### Computed mean nearest-neighbour distance, maximum zone-centre phonon frequency without LO shift and minimum optical phonon frequency of crystals of space group P-4m2

For 11 crystals of space group P-4m2, the table gives the mean nearest-neighbour distance, maximum zone-centre phonon frequency without LO shift and minimum optical phonon frequency calculated with PBEsol in ABINIT 10.8.3.

```
crystal	mean nearest-neighbour distance (Å)	max. phonon at Γ, no LO shift (cm⁻¹)	min. optical phonon at Γ (cm⁻¹)
Mg2SeS	2.49	328	100.1
Al2Ga3InP6	2.38	457	63.6
Cd2SeS	2.56	255	48.4
YGaP2	2.48	335	59.2
Zn2SeS	2.36	290	76.2
InCuSe2	2.45	209	50.5
GaAlP2	2.36	433	114.9
CdZnS2	2.38	305	68.3
MgHgS2	2.47	340	46.5
YGaAs2	2.56	225	41.5
Hg2SeS	2.58	225	21.6
```

Crystals with a higher minimum optical phonon frequency mostly have a smaller mean nearest-neighbour distance. One exception is Mg2SeS: its minimum optical phonon frequency is higher than that of Al2Ga3InP6 (100.1 cm⁻¹ against 63.6 cm⁻¹), yet its mean nearest-neighbour distance is larger (2.49 Å against 2.38 Å). The series Zn2SeS 2.36 Å, Cd2SeS 2.56 Å, Hg2SeS 2.58 Å changes one element down a group, and each step raises the mean nearest-neighbour distance.